# Crystals of the CdI2 type, calculated densities

Calculated with PBE in the unnamed code: densities for 9 crystals of the CdI2 type. The mean atomic mass column comes from the formula, not from the calculations.

```
crystal	mean atomic mass (u)	density (g/cm³)
Na2Rh	50	4.11
TaSi2	79	8.46
Cd2S	86	6.30
SbSe2	93	5.37
Fe2Pt	102	12.67
Ta2F	127	13.82
ScTa2	136	11.50
RbOs2	155	9.10
RhIr2	162	18.81
```

Density is highest for RhIr2 (18.81 g/cm³) and lowest for Na2Rh (4.11 g/cm³). Mean atomic mass tends to be higher where density is higher. TaSi2 and SbSe2 go against this: TaSi2 has the higher density (8.46 g/cm³ against 5.37 g/cm³) but the lower mean atomic mass (79 u against 93 u). Although its atoms are heavier, SbSe2 is less dense than TaSi2. The reason is its larger volume per atom, 28.8 Å³ against 15.5 Å³. Fe2Pt is another exception: its density is higher than that of RbOs2 (12.67 g/cm³ against 9.10 g/cm³), yet its mean atomic mass is lower (102 u against 155 u). The lower density of RbOs2 comes from a larger volume per atom (28.3 Å³, against 13.4 Å³ for Fe2Pt), which more than makes up for its heavier atoms.